Table of calculated formation energy and mean nearest-neighbour distance for crystals of space group Pmma that contain tungsten

The following table summarizes the formation energy and mean nearest-neighbour distance calculated for 8 crystals of space group Pmma that contain tungsten, where every calculation used PET-OMAD-S in UPET.

```
crystal    formation energy (eV/atom)  mean nearest-neighbour distance (Å)
AgW                             0.635                               2.6879
Re3W                            0.217                               2.6184
ZrTiTa2W2                       0.171                               2.7480
WMo3                           -0.003                               2.7138
Nb3W                           -0.009                               2.7771
ZrHfNb2W2                      -0.035                               2.8471
ZrHfTa2W2                      -0.055                               2.8396
ZrHfV2W2                       -0.089                               2.7603
```

A lower formation energy is mostly found in crystals whose mean nearest-neighbour distance is larger. This trend does not hold for every pair, however. Of ZrHfNb2W2 and ZrHfV2W2, ZrHfNb2W2 has the larger mean nearest-neighbour distance (2.8471 Å against 2.7603 Å), yet its formation energy (-0.035 eV/atom) is higher than that of ZrHfV2W2 (-0.089 eV/atom).